Crystals of space group P-4m2: calculated effective hole mass and mean nearest-neighbour distance

Calculations with LDA in CP2K supply the effective hole mass and mean nearest-neighbour distance of 12 crystals of space group P-4m2, and the table collects the results. The mean atomic mass requires no calculation of the crystal at all, since it follows from the formula.

```
crystal,hole mass (mₑ),mean nearest-neighbour distance (Å),mean atomic mass (u)
CsKMgSe2,1.25,2.955,70.85
MgMn3S4,1.73,2.321,39.67
CdHgI4,0.47,2.794,136.77
Zn2TeS,0.22,2.407,72.60
Sc2AlInN4,5.76,2.022,35.97
Al2SbAs,0.20,2.512,62.66
Al6AsP5,0.33,2.361,32.64
Si14GeSn,0.22,2.351,36.53
TiSiS4,0.96,2.194,34.03
Si11Ge,0.22,2.337,31.80
Zn6Te3SeS2,0.21,2.434,76.51
KYMgN2,2.11,2.377,36.06
```

CsKMgSe2 stands out with a mean nearest-neighbour distance of 2.955 Å, the largest in the table, while the mean nearest-neighbour distance of Sc2AlInN4, at 2.022 Å, is the smallest. If we order the crystals by mean nearest-neighbour distance, we see that those with a larger mean nearest-neighbour distance mostly also have a higher mean atomic mass, though not in every case.

Al6AsP5 and MgMn3S4 run against this tendency. Al6AsP5 has the larger mean nearest-neighbour distance (2.361 Å against 2.321 Å), while its mean atomic mass of 32.64 u is lower than the 39.67 u of MgMn3S4. Another case runs against the tendency too. The mean nearest-neighbour distance of Si11Ge is larger than that of Sc2AlInN4, 2.337 Å as against 2.022 Å, but Si11Ge shows a lower mean atomic mass, 31.80 u as opposed to 35.97 u.

A calculation of this sort does not establish that a crystal can be made, and some of the crystals considered here exist only on paper.